**Distance to the site's neighbours and density of states near the Fermi level of point defects in crystals that contain oxygen**

With PBE in GPAW 26.7.0, the distance to the site's neighbours and density of states near the Fermi level were calculated for 6 point defects in crystals that contain oxygen. The table collects the results.

\begin{tabular}{lrrrr}
\hline
crystal & crystal structure & defect & mean distance to neighbours (Å) & DOS within 0.4 eV of the Fermi level (states/eV per atom) \\
\hline
SrLaCuO4 & I4mm & 25\% N & 2.1879 & 0.492 \\
SrCuO2 & Cmcm & 25\% P & 2.2154 & 0.276 \\
Ru2O3 & C2/c & 16.7\% F & 2.2242 & 0.613 \\
NaTi2O3 & P-3m1 & 8.33\% F & 2.3215 & 0.422 \\
Hf2CO & R-3m & 25\% N & 2.3270 & 0.272 \\
ZrTi2O & Cmmm & 25\% W & 3.0492 & 0.796 \\
\hline
\end{tabular}

Of all entries, ZrTi2O with 25% W has the highest density of states near the Fermi level (0.796 states/eV per atom) and Hf2CO with 25% N the lowest (0.272 states/eV per atom). As far as this table goes, distance to the site's neighbours does not follow density of states near the Fermi level in any clear way.